For 8 films with (110) faces, we collect here the surface energy, electron affinity, minimum direct gap and ionisation energy as calculated with r2SCAN+D4 using the unnamed plane-wave code.

```
crystal	crystal structure	film	surface energy (J/m²)	electron affinity (eV)	minimum direct gap (eV)	ionisation energy (eV)
MgF2(110)	rutile	13.1 Å	0.854	2.4	7.0	9.4
ThSiO4(110)	I4_1/amd	10.1 Å	1.391	2.5	4.7	7.3
Ag2O3(110)	Fdd2	16.2 Å	1.772	6.1	0.3	6.3
CdTe(110)	zinc blende	9.4 Å	0.338	3.7	1.9	5.6
ZnTe(110)	zinc blende	6.6 Å	0.431	3.6	2.3	5.4
Cu2SiS3(110)	Cmc2_1	10.9 Å	0.598	3.9	1.8	5.4
MgO(110)	rock salt	9.0 Å	2.614	2.1	2.7	4.8
CdSiBi2(110)	I-42d	11.5 Å	0.450	4.1	0.5	4.4
```

Among these crystals, Ag2O3(110) has the largest electron affinity at 6.1 eV, while MgO(110) has the smallest at 2.1 eV. Looking down the table, the crystals with a larger electron affinity mostly show a smaller minimum direct gap. Not every crystal follows this pattern. Compare MgF2(110) and MgO(110), whose electron affinity values are 2.4 eV and 2.1 eV, respectively. Although the electron affinity of MgF2(110) is larger, its minimum direct gap (7.0 eV) is larger than that of MgO(110) (2.7 eV).